Consider the following 13 films that contain phosphorus. Their mean nearest-neighbour distance, surface energy and band gap were calculated using the unnamed code at the PBE level, and the results are given in the table.

```
crystal,crystal structure,film,mean nearest-neighbour distance (Å),surface energy (J/m²),band gap (eV)
Al5P3N2(11-20),R3m,7.2 Å,2.0930,0.441,1.595
MgSiP2(110),I-42d,8.1 Å,2.2927,0.774,1.095
GaAlP2(11-20),P3m1,7.8 Å,2.3403,0.728,1.788
Ga4SbAsP2(11-20),R3m,4.1 Å,2.3768,0.400,1.574
NbCrP(001),Pnma,3.7 Å,2.4031,2.364,0.000
Ga5As4P(11-20),R3m,8.1 Å,2.4348,0.571,1.116
Sr2Cu6P5(101),I4/mmm,8.1 Å,2.4381,0.754,0.000
Ga2InAs2P(11-20),P3m1,10.3 Å,2.4675,0.475,0.942
NbPS(001),Immm,18.0 Å,2.4688,1.168,0.000
TaNbP2(010),Imm2,8.4 Å,2.4736,2.724,0.000
TaNb3AsP3(010),Cm,8.4 Å,2.4810,2.543,0.000
GaIn4P5(11-20),R3m,8.3 Å,2.4962,0.561,1.305
GaInSbP(11-20),R3m,6.4 Å,2.5360,0.326,0.242
```

Crystals with a higher surface energy tend, on the whole, to have a smaller band gap. This does not hold for every pair. Although the surface energy of GaAlP2(11-20) (0.728 J/m²) is higher than that of GaInSbP(11-20) (0.326 J/m²), the band gap of GaAlP2(11-20) is larger: 1.788 eV against 0.242 eV. The surface energy is highest for TaNbP2(010) (2.724 J/m²) and lowest for GaInSbP(11-20) (0.326 J/m²).